## Computed band gaps across crystals of two elements

The table lists band gaps for 10 crystals of two elements, calculated with G0W0@PBEsol in VASP. These calculations use structures relaxed earlier with r2SCAN. The atomic mass column needs no calculation. Each value derives from the formula.

```
crystal,band gap (eV),mean atomic mass (u)
SiO2 (C222_1),8.70,20
Al2O3 (R-3c),8.96,20
SiS2 (C222_1),4.04,31
Ga2O3 (R-3c),4.60,37
FeSi (P2_13),0.26,42
SiGe (zinc blende),0.97,50
Al3Pd2 (P-3m1),0.00,59
SiSe2 (C222_1),3.00,62
Sr2Si (antifluorite),0.82,68
HgTe (P3_221),1.09,164
```

The band gap is largest for Al2O3, at 8.96 eV, and smallest for Al3Pd2, at 0.00 eV. Sorting by band gap roughly reverses the order by mean atomic mass: the larger the band gap, the lower the mean atomic mass, on the whole. Compare SiSe2 with FeSi: the band gap of SiSe2 is larger at 3.00 eV (against 0.26 eV), but its mean atomic mass of 62 u is higher than the 42 u of FeSi. The series SiO2 8.70 eV, SiS2 4.04 eV, SiSe2 3.00 eV shows the band gap decreasing steadily down the group.